Films with (100) faces and their work function and density of states near the Fermi level

The table lists the work function and density of states near the Fermi level of 17 films with (100) faces, calculated with PBEsol in VASP.

| crystal | crystal structure | film | work function (eV) | DOS within 0.2 eV of the Fermi level (states/eV per atom) |
|---|---|---|---|---|
| BaPb(100) | Cmcm | 5.3 Å | 2.264 | 1.43 |
| LaCoSi(100) | P4/nmm | 8.0 Å | 3.055 | 0.57 |
| TaWN2(100) | Pmn2_1 | 4.6 Å | 3.619 | 0.33 |
| LaNi2As2(100) | P4/nmm | 6.3 Å | 3.942 | 0.64 |
| Hf2SiC(100) | Imm2 | 4.6 Å | 4.079 | 0.76 |
| Ta4W(100) | – | 7 Å, Ta at the surface | 4.084 | 0.97 |
| W3Si4Ge2(100) | Fmm2 | 6.9 Å | 4.429 | 0.70 |
| ZrTa4C5(100) | C2/m | 9.1 Å | 4.457 | 0.43 |
| Ga3Sb2N(100) | I-4m2 | 5.8 Å | 4.555 | 0.23 |
| ZnGaCuIr(100) | – | 10 Å, Cu at the surface | 4.576 | 0.35 |
| CrP2(100) | C2/m | 14.1 Å | 4.607 | 0.39 |
| MnP(100) | Pnma | 10.3 Å | 4.897 | 0.81 |
| W2MoSi6(100) | C2/m | 5.9 Å | 4.978 | 0.47 |
| Mn5Fe3Os2B10(100) | – | 7 Å, Os at the surface | 5.082 | 0.46 |
| NbVSe4(100) | Cmmm | 4.3 Å | 5.100 | 1.00 |
| Au3Pd(100) | I4/mmm | 8.1 Å | 5.297 | 0.36 |
| Ir5S2O8(100) | – | 11 Å, S at the surface | 5.348 | 0.61 |

In this table, the density of states near the Fermi level and the work function show no clear relation. Of all crystals listed, BaPb(100) has the highest density of states near the Fermi level (1.43 states/eV per atom), while Ga3Sb2N(100) has the lowest density of states near the Fermi level (0.23 states/eV per atom).